Using PBEsol as implemented in VASP, we computed the volume per atom, density and formation energy of 19 crystals that contain silver, and the table shows them side by side. The mean atomic mass is not a calculated result. It follows directly from the chemical formula.

```
crystal,structure,volume per atom (Å³),mean atomic mass (u),density (g/cm³),formation energy (eV/atom)
AgAuHg2,Pmm2,18.88,177,15.52,0.031
Ag2Au3,P4/mmm,16.91,161,15.84,-0.013
AgPt,P3m1,15.62,151,16.10,0.000
AgPt,NiAs type,15.62,151,16.10,-0.037
Ag5Bi3Sb4,Pmm2,24.25,138,9.43,0.123
Ag3Au,Cmmm,16.81,130,12.86,0.006
InAg7AuBi,Pm,19.26,128,11.00,0.034
InAg2Sn,P2/m,20.62,112,9.04,0.017
InAg9Sn2,P-6m2,18.58,110,9.85,0.056
InAgTeSe,Pc,30.10,107,5.92,-0.280
YZrAg6,R-3m,18.64,103,9.21,-0.124
Ag3Se2,P-42_1m,22.06,96,7.25,-0.010
AgSe,zinc blende,24.92,93,6.23,0.125
In2CuAgSe4,I-4,25.67,90,5.80,-0.388
BaTiAg2Se4,I222,25.96,90,5.73,-0.922
Ga4Ag,Ccce,18.18,77,7.07,0.022
NaAgSe,P4/mmm,22.93,70,5.07,-0.499
Na3Ag2F5,I4/mmm,13.31,38,4.74,-1.966
LiCo2AgO4,C2/m,9.34,37,6.59,-1.057
```

A higher mean atomic mass generally goes with a higher density here, although individual crystals may not follow it. BaTiAg2Se4 and LiCo2AgO4 do not fit the pattern. The mean atomic mass of BaTiAg2Se4, 90 u, is higher than that of LiCo2AgO4, 37 u, but its density is lower: 5.73 g/cm³ versus 6.59 g/cm³. Each atom of BaTiAg2Se4 occupies 25.96 Å³, each atom of LiCo2AgO4 only 9.34 Å³. Since density equals mean atomic mass divided by volume per atom, this difference in volume is enough to make BaTiAg2Se4 the less dense crystal despite its heavier atoms. The 4 crystals that contain gold have a mean density of 13.80 g/cm³, against 8.28 g/cm³ for the rest.

These results say nothing about whether each crystal can be made. Some of them have so far existed only on paper.